The following table gives the Fermi velocity and density of states near the Fermi level of 9 crystals that contain carbon. The values are results of optB88-vdW calculations carried out in SIESTA. Before these calculations, all structures were relaxed with PBEsol.

| crystal | mean Fermi velocity (×10⁵ m/s) | DOS within 0.2 eV of the Fermi level (states/eV per atom) |
|---|---|---|
| TiWC (P3m1) | 2.17 | 0.34 |
| LaC2 (I4/mmm) | 7.44 | 0.33 |
| TaGeC2 (R3m) | 4.56 | 0.33 |
| TaSiC2 (R3m) | 3.69 | 0.39 |
| TiNbC2 (P4/mmm) | 6.34 | 0.32 |
| TiTaC (P3m1) | 2.72 | 0.95 |
| TaVC2 (R3m) | 3.44 | 0.54 |
| TiMoC (P3m1) | 2.07 | 0.64 |
| TiVC (P3m1) | 2.19 | 1.09 |

The density of states near the Fermi level ranges from 0.32 states/eV per atom for TiNbC2 to 1.09 states/eV per atom for TiVC. On the whole, the density of states near the Fermi level is lower where the Fermi velocity is higher. A departure from this is found for TiTaC and TiWC. Although the Fermi velocity of TiTaC is higher (2.72 ×10⁵ m/s versus 2.17 ×10⁵ m/s), its density of states near the Fermi level is higher (0.95 states/eV per atom versus 0.34 states/eV per atom). Averaged over the 5 crystals that contain titanium, the density of states near the Fermi level is 0.67 states/eV per atom, against 0.40 states/eV per atom for the others. With nearly equal Fermi velocity, 2.17 ×10⁵ m/s for TiWC and 2.19 ×10⁵ m/s for TiVC, the two crystals differ clearly in density of states near the Fermi level: 0.34 states/eV per atom against 1.09 states/eV per atom.